For 11 carbon vacancies in crystals that contain nitrogen, the table gives the density of states near the Fermi level, outward shift of the neighbours, maximum shift of a host atom and defect formation energy as calculated with PBE in VASP.

```
crystal    crystal structure                                     defect  DOS within 0.4 eV of the Fermi level (states/eV per atom)  mean outward shift of neighbours (Å)  max. shift of a host atom (Å)  defect formation energy (eV)
Nb3W2C2N3               P3m1  C vacancy (site 1 of 2), cell of 39 atoms                                                       0.27                                   0.0                          0.025                         3.115
ZrHf3CN3                I4mm                C vacancy, cell of 31 atoms                                                       0.31                                   0.0                          0.055                         2.041
TaNbCN                   R3m                C vacancy, cell of 27 atoms                                                       0.36                                   0.0                          0.062                         1.043
Zr2Hf2CN3               R-3m                C vacancy, cell of 31 atoms                                                       0.30                                   0.1                          0.078                         1.650
Hf2CN                   R-3m                C vacancy, cell of 27 atoms                                                       0.25                                   0.1                          0.088                         2.055
HfTi2CN2                P3m1                C vacancy, cell of 23 atoms                                                       0.37                                   0.1                          0.099                         1.381
ZrHfCN                   R3m                C vacancy, cell of 27 atoms                                                       0.27                                   0.1                          0.101                         1.775
HfTi3CN3              P4/mmm                C vacancy, cell of 31 atoms                                                       0.42                                   0.1                          0.106                         0.891
V3CN2                  P-3m1                C vacancy, cell of 23 atoms                                                       0.76                                   0.1                          0.106                         0.001
HfTi5C3N3                 Pm  C vacancy (site 2 of 3), cell of 23 atoms                                                       0.35                                   0.1                          0.115                         1.243
AlWCN                   P3m1                C vacancy, cell of 35 atoms                                                       0.32                                  −0.2                          0.208                         0.666
```

The density of states near the Fermi level ranges from 0.25 states/eV per atom for the C vacancy in Hf2CN to 0.76 states/eV per atom for the C vacancy in V3CN2. In general, the density of states near the Fermi level is lower for crystals whose defect formation energy is higher. The C vacancy in HfTi2CN2 runs against this tendency: its defect formation energy is higher than that of the C vacancy in AlWCN (1.381 eV vs. 0.666 eV), but its density of states near the Fermi level is higher (0.37 states/eV per atom vs. 0.32 states/eV per atom). Only neutral defects are treated, and atoms are exchanged with the pure elements.